The table below lists the density and volume per atom of 13 crystals that contain calcium, calculated with SevenNet-l3i5 in SevenNet. No calculation is behind the mean atomic mass. It is fixed by the formula.

| crystal | structure | density (g/cm³) | mean atomic mass (u) | volume per atom (Å³) |
|---|---|---|---|---|
| CaBe2CS | P3m1 | 2.6 | 20 | 13.056 |
| CaCoO2 | P4/mmm | 4.5 | 33 | 12.216 |
| Ca3WO6 | P2_1/c | 5.0 | 40 | 13.362 |
| Ca4PtO6 | R-3c | 5.2 | 41 | 13.222 |
| CaMn2P2 | P-3m1 | 4.2 | 42 | 16.901 |
| Ba2Ca2TiRuO8 | Amm2 | 5.2 | 45 | 14.410 |
| SrCaZrHfO6 | F-43m | 5.7 | 49 | 14.308 |
| Ca2BiSbO6 | C2/m | 5.8 | 51 | 14.389 |
| CaIrO3 | Cmcm | 8.0 | 56 | 11.671 |
| CaSn2PbO6 | Fm-3m | 7.0 | 58 | 13.747 |
| CaPd2Si2 | I4/mmm | 5.8 | 62 | 17.736 |
| BaCaHf2O6 | Amm2 | 7.3 | 63 | 14.335 |
| CaMg2HgSe4 | R3m | 5.4 | 76 | 23.421 |

By and large, mean atomic mass increases along with density across these crystals. One exception: CaIrO3 has the higher density (8.0 g/cm³ against 5.4 g/cm³ for CaMg2HgSe4), yet its mean atomic mass (56 u) is lower than that of CaMg2HgSe4 (76 u).

Compared with CaIrO3, CaMg2HgSe4 has heavier atoms, yet it is less dense. The larger volume per atom, 23.421 Å³ against 11.671 Å³, accounts for this. Another departure from the trend involves Ca3WO6 and CaMn2P2. Although the density of Ca3WO6 is higher (5.0 g/cm³ versus 4.2 g/cm³), its mean atomic mass of 40 u is lower than the value of 42 u for CaMn2P2. Why is CaMn2P2 less dense than Ca3WO6 when its atoms are heavier? Each atom takes up more room, 16.901 Å³ against 13.362 Å³, and that accounts for it. Density ranges from 2.6 g/cm³ for CaBe2CS up to 8.0 g/cm³ for CaIrO3. Mean density: 6.0 g/cm³ for the 9 crystals that contain oxygen, 4.5 g/cm³ for all others.